Table of volume per atom, formation energy, minimum optical phonon frequency and bulk modulus for crystals that contain boron

The following table holds results for 9 crystals that contain boron, namely their volume per atom, formation energy, minimum optical phonon frequency and bulk modulus. These were computed with PBEsol in VASP 6.6.1.

```
crystal            volume per atom (Å³)  formation energy (eV/atom)  min. optical phonon at Γ (cm⁻¹)  bulk modulus (GPa)
BP (NiAs type)                    10.11                        0.68                             -370               166.6
Al3B2As3P2 (Imm2)                 18.00                       -0.14                               65                96.8
Ga2BAsP2 (I-4m2)                  17.71                       -0.15                               78                97.8
B5SbAs2P2 (Imm2)                  13.55                       -0.04                              110               142.5
B6Bi (R-3m)                       10.63                        0.18                              118               153.3
HfWB (P3m1)                       14.41                       -0.23                              123               202.3
AlGaB2N4 (Amm2)                    8.21                       -0.89                              197               266.6
B2PN (I-42d)                       8.50                       -0.52                              391               243.3
ScB2 (P6/mmm)                      9.86                       -0.89                              428               200.6
```

The bulk modulus ranges from 96.8 GPa for Al3B2As3P2 to 266.6 GPa for AlGaB2N4. In this table, a larger volume per atom mostly goes along with a lower bulk modulus. BP and HfWB are one counterexample. The volume per atom of HfWB (14.41 Å³) is larger than that of BP (10.11 Å³), but the bulk modulus of HfWB (202.3 GPa) is higher than that of BP (166.6 GPa). If only the 3 crystals that contain arsenic are considered, the mean bulk modulus is 112.4 GPa. The remaining crystals give a mean of 205.5 GPa. In the phonon table, a negative frequency stands for an imaginary one. An imaginary frequency means that the structure is not stable in this form.